Calculated lattice parameter a, Young's modulus and Poisson's ratio of crystals of space group P-4m2 that contain sulfur

Here you will find 11 crystals of space group P-4m2 that contain sulfur with their lattice parameter a, Young's modulus and Poisson's ratio, each value calculated using PET-OMAD-S as implemented in UPET 0.3.1.

\begin{tabular}{lrrr}
\hline
crystal & a (Å) & Young's modulus (GPa) & Poisson's ratio \\
\hline
Hg2SeS & 4.24 & 37.31 & 0.384 \\
Hg4Se3S & 4.29 & 37.59 & 0.379 \\
Cd2SeS & 4.21 & 41.22 & 0.375 \\
Cd4Se3S & 4.26 & 41.09 & 0.371 \\
Mg2SeS & 4.10 & 38.56 & 0.371 \\
Cd2TeS & 4.35 & 39.48 & 0.363 \\
CsKMgS2 & 4.64 & 27.16 & 0.352 \\
MgZnS2 & 3.88 & 61.71 & 0.342 \\
In3CuSb2S2 & 4.35 & 51.82 & 0.336 \\
BeHgS2 & 3.68 & 82.83 & 0.315 \\
Zn2SeS & 3.89 & 80.15 & 0.307 \\
\hline
\end{tabular}

- The Poisson's ratio spans a range from 0.307 for Zn2SeS up to 0.384 for Hg2SeS, which mark the lowest and highest values in the set.
- By and large, the Young's modulus and the Poisson's ratio move in opposite directions here: where the Young's modulus is higher, the Poisson's ratio is usually lower.
- Cd2SeS runs against this trend. Its Young's modulus is higher than that of CsKMgS2 (41.22 GPa against 27.16 GPa), yet its Poisson's ratio is higher (0.375 against 0.352).
- Among these crystals, 6 contain selenium. Their mean Poisson's ratio is 0.364, while the rest have a mean Poisson's ratio of 0.342.